Density, volume per atom and band gap of crystals that contain oxygen

The values of density, volume per atom and band gap below were calculated, not measured. They cover 14 crystals that contain oxygen and were obtained with vdW-DF-cx in VASP 6.6.1.

```
crystal                    density (g/cm³)  volume per atom (Å³)  band gap (eV)
SnO2 (Pbcn)                            6.9                  12.0           1.22
TaInPb2O6 (P4/mmm)                     9.7                  13.8           1.47
TaInGe2O6 (P4/mmm)                     6.7                  13.2           0.72
TaInSn2O6 (P4/mmm)                     7.6                  13.7           1.49
SrTiSeO2 (Pmm2)                        4.7                  17.5           1.19
ZrGeO3 (cubic perovskite)              5.1                  13.8           1.39
GeSnO3 (cubic perovskite)              6.1                  13.0           1.74
ZrHfO4 (P-4m2)                         8.4                  11.0           4.25
CO2 (P4_2/mnm)                         1.5                  15.9           6.63
TiSnSeO2 (Pmm2)                        5.4                  17.2           0.00
SrCaTi2O6 (P4/mmm)                     4.5                  11.7           1.84
CoPtO2 (R-3m)                         11.7                  10.2           0.00
ZnO (wurtzite)                         5.7                  11.9           0.75
CoO (rock salt)                        6.9                   9.0           0.00
```

The band gap in TaInGe2O6 0.72 eV, TaInSn2O6 1.49 eV, TaInPb2O6 1.47 eV is not monotonic. Yet only one element changes, down its group. No clear pattern links the density to the band gap in this set.